# Crystals that contain oxygen: computed mean nearest-neighbour distance and minimum direct gap

Listed here are the mean nearest-neighbour distance and minimum direct gap of 11 crystals that contain oxygen. All values were obtained from PBE calculations run in VASP 6.6.1.

| crystal | mean nearest-neighbour distance (Å) | minimum direct gap (eV) |
|---|---|---|
| Nb2RuWO8 (Cmm2) | 2.00 | 0.2 |
| WO3 (Im-3) | 1.92 | 0.6 |
| SnSiO4 (Pmmm) | 1.90 | 1.4 |
| V2CdO6 (C2/m) | 1.78 | 2.5 |
| Hf2In2O7 (C2/m) | 2.00 | 2.6 |
| Zr2SiSnO8 (I-4m2) | 1.86 | 3.4 |
| SrHf2PbO6 (I4mm) | 2.17 | 3.6 |
| Al2PbO4 (Ama2) | 1.85 | 4.0 |
| Al3As2PO12 (C2) | 1.67 | 4.2 |
| MgSO4 (I-4) | 1.56 | 5.5 |
| BeO (P4_2/mnm) | 1.63 | 7.1 |

In terms of minimum direct gap, BeO comes out on top with 7.1 eV, and Nb2RuWO8 at the bottom with 0.2 eV. A larger minimum direct gap mostly goes together with a smaller mean nearest-neighbour distance in this table. Exceptions exist, such as SrHf2PbO6 compared with SnSiO4. The minimum direct gap of SrHf2PbO6 (3.6 eV) is larger than that of SnSiO4 (1.4 eV), but its mean nearest-neighbour distance (2.17 Å) is larger than 1.90 Å.